### Results on density and mean nearest-neighbour distance for crystals that contain oxygen

For 12 crystals that contain oxygen, the density and mean nearest-neighbour distance have been calculated with PET-OMat-S, using UPET 0.3.1. The results are collected in the table below. Unlike the other columns, the mean atomic mass was not calculated but derived from the formula.

| crystal | density (g/cm³) | mean nearest-neighbour distance (Å) | mean atomic mass (u) |
|---|---|---|---|
| K2Zn2CO (P-6m2) | 3.362 | 2.4285 | 39.49 |
| Sr2HfSnO6 (P4/mmm) | 6.723 | 2.2269 | 56.84 |
| LiFePO4 (Pnma) | 3.475 | 1.7145 | 22.54 |
| LaFe3B4O12 (R32) | 4.257 | 1.5281 | 27.08 |
| ZnSiO3 (C2/m) | 4.779 | 1.7770 | 28.29 |
| MgMo2P2O10 (P1) | 3.754 | 1.6741 | 29.21 |
| Ba2CdB6O12 (R-3) | 3.973 | 1.5449 | 30.66 |
| Ti2TaVO8 (P1) | 5.633 | 1.9275 | 37.97 |
| NbNO (I4_1md) | 4.978 | 1.9694 | 40.97 |
| Ni2SiO4 (spinel) | 5.195 | 1.7885 | 29.92 |
| Na2LiCo3O6 (C2/m) | 4.897 | 2.0116 | 27.14 |
| NbInO4 (Cmmm) | 5.815 | 2.0349 | 45.29 |

Crystals with a higher mean atomic mass tend to have a larger mean nearest-neighbour distance as well, although the relation is not strict. The comparison of Ba2CdB6O12 with Na2LiCo3O6 runs against this tendency. Although the mean atomic mass of Ba2CdB6O12 is higher, at 30.66 u compared with 27.14 u, its mean nearest-neighbour distance of 1.5449 Å is smaller than the 2.0116 Å of Na2LiCo3O6. Among all entries, the mean nearest-neighbour distance is largest for K2Zn2CO, with 2.4285 Å, and smallest for LaFe3B4O12, with 1.5281 Å. LaFe3B4O12 and Na2LiCo3O6 show that a similar mean atomic mass need not imply a similar mean nearest-neighbour distance: their mean atomic masses are 27.08 u and 27.14 u, their mean nearest-neighbour distances 1.5281 Å and 2.0116 Å.